Table of defect formation energy, outward shift of the neighbours and maximum shift of a host atom for point defects in crystals that contain chromium

This table covers 9 point defects in crystals that contain chromium. It gives their defect formation energy, outward shift of the neighbours and maximum shift of a host atom, calculated with MACE-MPA-0. The program was MACE.

| crystal | crystal structure | defect | defect formation energy (eV) | mean outward shift of neighbours (Å) | max. shift of a host atom (Å) |
|---|---|---|---|---|---|
| HfTaCr4N6 | P3m1 | Hf-on-Ta antisite, cell of 48 atoms | −0.60 | 0.02 | 0.06 |
| Cr2WSi6 | C222 | Cr-on-W antisite, cell of 36 atoms | −0.03 | −0.06 | 0.07 |
| Cr2W2CN | P4mm | Cr-on-W antisite (next to 1 C and 4 N), cell of 24 atoms | −0.61 | −0.06 | 0.07 |
| CrWMo2N4 | P3m1 | Cr vacancy, cell of 31 atoms | 0.96 | 0.07 | 0.12 |
| Cr2SiGeSe6 | – | Ge-on-Cr antisite, sheet, cell of 30 atoms | 0.88 | 0.19 | 0.20 |
| CrAgSe2 | R3m | Ag-on-Cr antisite, +1% biaxial strain in the (0001) plane, cell of 28 atoms | 1.60 | 0.14 | 0.20 |
| NbCrW2P2 | P4mm | Cr-on-P antisite (next to 1 Nb, 8 P and 5 W), cell of 24 atoms | 1.79 | −0.01 | 0.21 |
| Cr2CdSe4 | spinel | Cd-on-Cr antisite, cell of 28 atoms | 0.73 | 0.20 | 0.26 |
| Cr4AlCuS8 | F-43m | S vacancy (next to 3 Cr and 1 Cu), cell of 27 atoms | 2.75 | 0.21 | 0.51 |

In most cases a larger maximum shift of a host atom goes with a higher defect formation energy. This is a tendency, not a law. Compare the Cd-on-Cr antisite in Cr2CdSe4 and the Ag-on-Cr antisite in CrAgSe2. The maximum shift of a host atom of the Cd-on-Cr antisite in Cr2CdSe4 is larger: 0.26 Å against 0.20 Å. But its defect formation energy is lower: 0.73 eV against 1.60 eV. For the 3 crystals that contain nitrogen, the maximum shift of a host atom averages 0.08 Å. The remaining crystals average 0.24 Å.

All defects carry no charge. Energies are given for exchange of atoms with the pure elements.